A look at density and elastic constant C11 in crystals that contain lutetium

The table below gathers 13 crystals that contain lutetium and gives their density and elastic constant C11, all calculated with PET-MAD-S 1.6 in UPET 0.3.1.

| crystal | structure | density (g/cm³) | C11 (GPa) |
|---|---|---|---|
| LuYCuOs | F-43m | 11.14 | 145.64 |
| LuB6 | Pm-3m | 5.96 | 433.46 |
| Lu2GaInSe6 | P-3m1 | 6.03 | 45.30 |
| BaLu2Ti | P-6m2 | 7.66 | 44.43 |
| LuGaIn2 | P4/mmm | 9.06 | 110.63 |
| LuYP4C4 | P4/m | 4.58 | 102.13 |
| LuZnAgP2 | P3m1 | 7.31 | 152.74 |
| Lu6ZnGeC2 | P4/mmm | 9.96 | 214.11 |
| LuNbN2F2 | P-4m2 | 7.78 | 277.00 |
| LuCdCuAs2 | P3m1 | 7.73 | 123.67 |
| LuRu3Si2 | P6/mmm | 9.53 | 307.19 |
| LuGaIn2O6 | R3 | 7.86 | 307.03 |
| Lu2AlAs3 | P-6m2 | 7.63 | 149.40 |

BaLu2Ti has the lowest elastic constant C11 in the table (44.43 GPa), and LuB6 the highest (433.46 GPa). Knowing the density of a crystal here says little about its elastic constant C11, as the two do not follow each other in any clear way. A near tie in density (7.66 g/cm³ for BaLu2Ti, 7.78 g/cm³ for LuNbN2F2) does not carry over to the elastic constant C11, which is 44.43 GPa for BaLu2Ti and 277.00 GPa for LuNbN2F2.